**Crystals of space group Fm-3m: density and formation energy**

The density and formation energy given here for 10 crystals of space group Fm-3m are computed values. They come from PET-OMAD-S calculations carried out with UPET 0.3.1. Unlike the other columns, the mean atomic mass is not computed. It is fixed by the composition.

| crystal | density (g/cm³) | mean atomic mass (u) | formation energy (eV/atom) |
|---|---|---|---|
| V3Al | 5.6 | 45 | -0.0789 |
| Ba2SbAsS6 | 4.6 | 66 | -0.9017 |
| ScPb2AsS6 | 5.5 | 73 | -0.3866 |
| K2SnBr6 | 3.9 | 75 | -1.3043 |
| TaV3 | 9.8 | 83 | 0.0401 |
| Rb2SnBr6 | 4.3 | 85 | -1.3421 |
| Cs3ScBr6 | 3.7 | 92 | -1.8910 |
| Cs2TeBr6 | 4.5 | 97 | -1.2334 |
| Zn3Au | 11.1 | 98 | -0.1203 |
| BaSrPb6 | 9.8 | 184 | -0.3808 |

Sorting by formation energy roughly sorts the crystals by density as well. Where the formation energy is higher, the density is usually higher. V3Al and BaSrPb6 run against this trend. V3Al has the higher formation energy (-0.0789 eV/atom against -0.3808 eV/atom). Yet its density is lower, at 5.6 g/cm³ against 9.8 g/cm³. Splitting the table helps here. The 4 crystals that contain bromine average 4.1 g/cm³ in density, and the rest average 7.7 g/cm³.